The entries in the table are the net spin moments per atom of 12 crystals that contain manganese, computed with PBE in FLEUR. The geometries entering these calculations come from an earlier relaxation with PBEsol. The mean atomic mass is simply obtained from the formula, whereas the other values come from the calculations.

| crystal | mean atomic mass (u) | net moment per atom (μB) |
|---|---|---|
| MnHgTe2 (R3m) | 127.7 | 1.24 |
| MnW2Si (Heusler) | 112.7 | 0.39 |
| MgMnTe2 (P3m1) | 83.6 | 1.25 |
| MnPd (C2/m) | 80.7 | 0.00 |
| Mn2NiCuSb2 (P-4m2) | 79.3 | 1.42 |
| Mn2ZnSe4 (spinel) | 70.2 | 1.09 |
| MnCoNi5Pd (P4/mmm) | 64.2 | 1.11 |
| MnCd3O4 (Pm-3m) | 57.0 | 0.00 |
| BaSrMnWO6 (F-43m) | 56.0 | 0.48 |
| MnCoP (P-62m) | 48.3 | 0.98 |
| MgMnSeS (R3m) | 47.6 | 1.25 |
| MnS (R-3m) | 43.5 | 0.00 |

For these crystals, the mean atomic mass and the net spin moment per atom appear to be unrelated. MnPd and Mn2NiCuSb2 have nearly the same mean atomic mass (80.7 u and 79.3 u), but clearly different values of net spin moment per atom, 0.00 μB and 1.42 μB.